**The volume per atom and basal-plane lattice thermal conductivity at 300 K of crystals of space group P3m1**

We calculated the volume per atom and basal-plane lattice thermal conductivity at 300 K of 11 crystals of space group P3m1 with r2SCAN, using the unnamed code, and collect the results here.

```
crystal	volume per atom (Å³)	basal-plane lattice thermal conductivity at 300 K (W/(m K))
AlGaInSb3	31.11	18
MgCd2Se3	27.98	6
Ga4Sb3As	27.31	22
In6SbP5	27.23	21
Zn2Cd2TeS3	24.54	4
Ga3BiP2	23.80	12
Ga5InAs6	23.68	24
Ga6SbP5	21.57	39
Al5GaP6	20.51	67
Mg2ZnCdO4	12.86	27
Al3GaIn2N6	12.22	92
```

The basal-plane lattice thermal conductivity at 300 K is highest for Al3GaIn2N6, with 92 W/(m K), and lowest for Zn2Cd2TeS3, with 4 W/(m K). The basal-plane lattice thermal conductivity at 300 K and the volume per atom tend to move in opposite directions, so a higher basal-plane lattice thermal conductivity at 300 K usually comes with a smaller volume per atom. One exception is AlGaInSb3, with a basal-plane lattice thermal conductivity at 300 K of 18 W/(m K) and a volume per atom of 31.11 Å³, compared with Zn2Cd2TeS3, with a basal-plane lattice thermal conductivity at 300 K of 4 W/(m K) and a volume per atom of 24.54 Å³. Its basal-plane lattice thermal conductivity at 300 K is higher, but its volume per atom is larger.